We ran SevenNet-0 calculations in SevenNet for 12 point defects in crystals that contain oxygen. The table gives the resulting change in volume per atom and distance to the site's neighbours for each of them.

```
crystal     crystal structure                      defect  change in volume (%)  mean distance to neighbours (Å)
ScPO4                I4_1/amd  As-doped, cell of 36 atoms                   1.9                             1.70
ZnO                  P4_2/mnm  Al-doped, cell of 32 atoms                  -0.5                             1.81
MnHO2                  P2_1/c  Cl-doped, cell of 32 atoms                   7.1                             1.87
TiRuO4                   Cmmm                     12.5% N                   3.6                             2.00
TaNbO5                   Pmm2                       10% N                   1.7                             2.02
MgZn2Cd3O6               P3m1                      25% Cu                  -0.4                             2.02
Al4GeO8                  C2/m  Sn-doped, cell of 26 atoms                   6.0                             2.11
Mg2ZnO3                 P-3m1  Li-doped, cell of 24 atoms                  -1.6                             2.17
Ag2O                    Pn-3m                     12.5% F                   1.8                             2.24
Ba2HfRuO6              P4/mmm                     8.33% F                   1.1                             2.26
TiO2                     Pbcn  Cl-doped, cell of 24 atoms                   6.3                             2.36
SrTiO3       cubic perovskite                    14.3% La                   0.1                             2.74
```

SrTiO3 with 14.3% La stands out with the largest distance to the site's neighbours in the table (2.74 Å), and As-doped ScPO4 has the smallest distance to the site's neighbours (1.70 Å). The distance to the site's neighbours does not follow the change in volume per atom in any obvious way here. For the 3 entries that contain titanium, the mean distance to the site's neighbours comes to 2.37 Å, while the remaining crystals average 2.02 Å.